The band gap and effective hole mass below were calculated for 11 crystals of space group C2/m that contain oxygen with LAK, using VASP 6.6.1. The geometries used here were relaxed with r2SCAN beforehand. Mean atomic mass is fixed by the formula and is not a result of the calculations.

```
crystal,mean atomic mass (u),band gap (eV),hole mass (mₑ)
ZrO2,41.1,5.04,4.12
TiO2,26.6,3.37,3.75
HfTiO4,48.4,3.79,3.40
Ta8Ag2O21,64.5,2.80,3.12
Ca2HfSnO6,47.3,5.13,2.25
HfCd2SnO6,61.8,2.66,2.05
MoPb2O5,73.8,3.08,2.01
ZrHfTi2O8,41.1,2.59,1.98
HfSnPb2O6,80.8,3.05,1.09
In2CoAg3O6,59.0,1.37,0.99
LaTaPb2O6,83.0,2.48,0.91
```

Crystals with a larger effective hole mass mostly have a larger band gap as well. TiO2 and Ca2HfSnO6 are an exception. With 3.75 mₑ against 2.25 mₑ, TiO2 has the larger effective hole mass, yet its band gap of 3.37 eV is smaller than the 5.13 eV of Ca2HfSnO6. Ca2HfSnO6 tops the table in band gap with 5.13 eV, while In2CoAg3O6 is at the bottom with 1.37 eV.

Whether every one of these crystals can actually be made is not settled by such calculations. Some exist only on paper.